Using GPAW at the SCAN level, we obtain the volume per atom and shear modulus of 10 crystals of two elements, listed in the table.

| crystal | structure | volume per atom (Å³) | shear modulus (GPa) |
|---|---|---|---|
| PbS | rock salt | 26.353 | 32.8 |
| GeTe | rock salt | 26.023 | 45.4 |
| SnS | rock salt | 24.424 | 33.9 |
| GaAs | wurtzite | 22.816 | 46.6 |
| ZnSe | zinc blende | 22.455 | 31.1 |
| GeSe | rock salt | 21.985 | 47.1 |
| GaP | wurtzite | 20.522 | 55.3 |
| AlP | wurtzite | 20.474 | 50.6 |
| GeS | rock salt | 19.511 | 53.2 |
| SiC | zinc blende | 10.367 | 200.6 |

Sorting by volume per atom, we find that the shear modulus mostly falls as the volume per atom rises. A comparison of GeTe and ZnSe runs against this tendency. GeTe has the larger volume per atom of the two (26.023 Å³ against 22.455 Å³), while its shear modulus (45.4 GPa) is higher than that of ZnSe (31.1 GPa). Along the series GeS 53.2 GPa, GeSe 47.1 GPa, GeTe 45.4 GPa, where only one element moves down its group, the shear modulus falls at each step. Among the crystals, SiC reaches the highest shear modulus with 200.6 GPa, while ZnSe shows the lowest shear modulus with 31.1 GPa.